### Table of crystals that contain selenium with their maximum zone-centre phonon frequency without LO shift, transverse speed of sound, minimum optical phonon frequency and Poisson's ratio

Here we compare 11 crystals that contain selenium by their maximum zone-centre phonon frequency without LO shift, transverse speed of sound, minimum optical phonon frequency and Poisson's ratio. All values come from calculations with PET-OMAD-S+D3(BJ) in UPET.

| crystal | structure | max. phonon at Γ, no LO shift (cm⁻¹) | transverse speed of sound (km/s) | min. optical phonon at Γ (cm⁻¹) | Poisson's ratio |
|---|---|---|---|---|---|
| Be2SeS | I-42d | 644 | 4.064 | 153.54 | 0.23 |
| GaBiSeO6 | P312 | 694 | 3.122 | 104.86 | 0.30 |
| Be3CdSe3S | R3m | 547 | 2.710 | 78.19 | 0.31 |
| Zn2BeSeS2 | I-4m2 | 559 | 2.905 | 68.49 | 0.30 |
| NaVSeS | P-6m2 | 447 | 3.353 | 57.30 | 0.23 |
| Zn3Te2Se | Imm2 | 228 | 2.045 | 48.98 | 0.32 |
| LiInCd2Se4 | I-42m | 372 | 1.591 | 45.74 | 0.36 |
| NaTaSeS | P-6m2 | 378 | 2.674 | 42.74 | 0.24 |
| MgZn2CdSe4 | Pm | 308 | 1.947 | 32.68 | 0.35 |
| Cd6SeS5 | P-4m2 | 296 | 1.692 | 30.39 | 0.39 |
| Mg3TeSe2 | P6_3mc | 325 | 1.780 | 21.95 | 0.38 |

The transverse speed of sound ranges from 1.591 km/s for LiInCd2Se4 to 4.064 km/s for Be2SeS. The transverse speed of sound and the Poisson's ratio tend to move in opposite directions: a higher transverse speed of sound usually comes with a lower Poisson's ratio. Compare GaBiSeO6 with NaTaSeS: the transverse speed of sound is 3.122 km/s for GaBiSeO6 and 2.674 km/s for NaTaSeS, while the Poisson's ratio is 0.30 and 0.24. So the crystal with the higher transverse speed of sound here has the higher Poisson's ratio. Crystals that contain beryllium, 3 in this table, reach a mean transverse speed of sound of 3.226 km/s, while the others average 2.276 km/s.